For 14 crystals that contain aluminium, Fermi velocity and formation energy were computed with the unnamed plane-wave code at the r2SCAN level and are collected below.

```
crystal,mean Fermi velocity (×10⁵ m/s),formation energy (eV/atom)
TiAlIrW (F-43m),3.214,-0.393
Al2Co (I4/mmm),3.285,-0.371
HfAlC2 (P-6m2),4.127,-0.145
Nb2AlC (R-3m),4.215,-0.513
AlNi2W (Heusler),4.265,-0.139
Al2CoAu (Heusler),5.097,-0.259
ZrAlSiC (P4/mmm),5.752,0.212
TaAlCu2 (P4mm),6.014,-0.146
Al2PtRh (P4/mmm),6.180,-1.069
AlGaBiN (Pmm2),7.796,-0.098
Al2Sn (antifluorite),8.132,0.382
HfAl3 (Cu3Au type),8.499,-0.412
Al2Pt (I4/mmm),9.982,-0.758
Al3Ag (P-3m1),11.036,0.015
```

We see no systematic dependence of formation energy on Fermi velocity here. We find the lowest formation energy for Al2PtRh, -1.069 eV/atom, and the highest for Al2Sn, 0.382 eV/atom.